**Crystals with the half-Heusler structure that contain antimony: lattice parameter a, minimum direct gap and Young's modulus**

The following table gathers calculated lattice parameter a, minimum direct gap and Young's modulus for 11 crystals with the half-Heusler structure that contain antimony. The calculations were performed in Quantum ESPRESSO 7.5 at the PBEsol level.

| crystal | a (Å) | minimum direct gap (eV) | Young's modulus (GPa) |
|---|---|---|---|
| TaFeSb | 5.8851 | 1.5 | 248.07 |
| NbFeSb | 5.8875 | 1.2 | 226.42 |
| ZrCoSb | 6.0255 | 1.8 | 217.18 |
| ZrIrSb | 6.2899 | 1.8 | 194.12 |
| NbRuSb | 6.1228 | 1.4 | 188.39 |
| YNiSb | 6.2699 | 1.3 | 155.83 |
| ScPtSb | 6.3065 | 0.9 | 153.28 |
| YPtSb | 6.5250 | 0.3 | 138.19 |
| VRuSb | 5.9738 | 1.1 | 136.48 |
| LiZnSb | 6.2815 | 0.8 | 74.44 |
| NaSrSb | 7.5613 | 1.7 | 36.46 |

In most cases, the crystal with the larger lattice parameter a of a given pair is the one with the lower Young's modulus. Compare ZrIrSb with VRuSb: the lattice parameter a is larger for ZrIrSb (6.2899 Å, against 5.9738 Å), whereas the Young's modulus is higher (194.12 GPa, against 136.48 GPa).